This page collects calculated elastic constant C13, formation energy, Young's modulus and elastic constant C33 for 13 crystals of three elements. The calculations used r2SCAN in VASP.

| crystal | structure | C13 (GPa) | formation energy (eV/atom) | Young's modulus (GPa) | C33 (GPa) |
|---|---|---|---|---|---|
| Mg3Hg2Te5 | I-4m2 | 33.0 | -0.70 | 36.97 | 47.6 |
| Mg4AsCl5 | P-62m | 15.6 | -1.68 | 30.76 | 90.8 |
| CdGeP2 | I-42d | 58.6 | -0.16 | 100.06 | 100.6 |
| Ga2SiSe | I-42d | 45.4 | -0.31 | 95.77 | 103.5 |
| GaBSb2 | P-4m2 | 46.0 | 0.20 | 121.87 | 133.5 |
| Al2SbAs | P3m1 | 29.6 | -0.39 | 92.24 | 138.9 |
| MgCdO2 | P4/mmm | 108.2 | -1.99 | 195.42 | 249.2 |
| Ta2NbP3 | P-3m1 | 142.1 | -0.55 | 235.82 | 254.4 |
| Al2PN | P3m1 | 65.2 | -0.84 | 173.04 | 278.0 |
| Al4GaCo5 | P4/mmm | 133.7 | -0.50 | 320.70 | 333.7 |
| SiSnC2 | P6_3mc | 62.1 | 0.34 | 298.33 | 433.5 |
| AlAgO2 | R-3m | 67.0 | -2.23 | 170.04 | 510.3 |
| AlCuO2 | R-3m | 90.6 | -2.34 | 232.24 | 607.3 |

The Young's modulus ranges from 30.76 GPa for Mg4AsCl5 to 320.70 GPa for Al4GaCo5. Crystals with a higher Young's modulus mostly have a higher elastic constant C13 as well. SiSnC2 breaks the pattern when set beside MgCdO2. Its Young's modulus is higher (298.33 GPa against 195.42 GPa). Its elastic constant C13, however, is lower (62.1 GPa against 108.2 GPa). Ta2NbP3 has a Young's modulus of 235.82 GPa and AlCuO2 one of 232.24 GPa. Their elastic constant C13 values, 142.1 GPa and 90.6 GPa, lie well apart.